## Calculated volume per atom, band gap, formation energy and density for crystals of two elements

This section reports calculated volume per atom, band gap, formation energy and density for 10 crystals of two elements. All values come from r2SCAN calculations carried out in the unnamed plane-wave code.

| crystal | structure | volume per atom (Å³) | band gap (eV) | formation energy (eV/atom) | density (g/cm³) |
|---|---|---|---|---|---|
| SrO | zinc blende | 21.8 | 2.89 | −2.77 | 3.95 |
| TiCo | CsCl type | 13.3 | 0.00 | −0.27 | 6.65 |
| Rh2Ge | Pnma | 13.9 | 0.00 | −0.47 | 11.08 |
| KF | CsCl type | 16.1 | 7.72 | −2.87 | 3.00 |
| ZrSi2 | Cmcm | 16.8 | 0.00 | −0.66 | 4.87 |
| NaCl | zinc blende | 29.4 | 5.55 | −1.99 | 1.65 |
| LiCl | CsCl type | 17.5 | 5.25 | −1.77 | 2.01 |
| CsCl | rock salt | 43.0 | 5.48 | −2.24 | 3.25 |
| MgSe | zinc blende | 26.3 | 3.33 | −1.47 | 3.26 |
| CaO | CsCl type | 12.2 | 3.28 | −2.74 | 3.81 |

The highest formation energy in the table belongs to TiCo (−0.27 eV/atom). The lowest formation energy belongs to KF (−2.87 eV/atom). Taken as a whole, the table suggests that a smaller band gap usually accompanies a higher formation energy. NaCl and SrO illustrate an exception: the formation energy of NaCl (−1.99 eV/atom) is higher than that of SrO (−2.77 eV/atom), but the band gap of NaCl (5.55 eV) is larger than that of SrO (2.89 eV). LiCl and CaO also run against the tendency, in that the higher formation energy belongs to LiCl (−1.77 eV/atom, against −2.74 eV/atom for CaO), while the band gap of LiCl, 5.25 eV, is larger than the 3.28 eV found for CaO.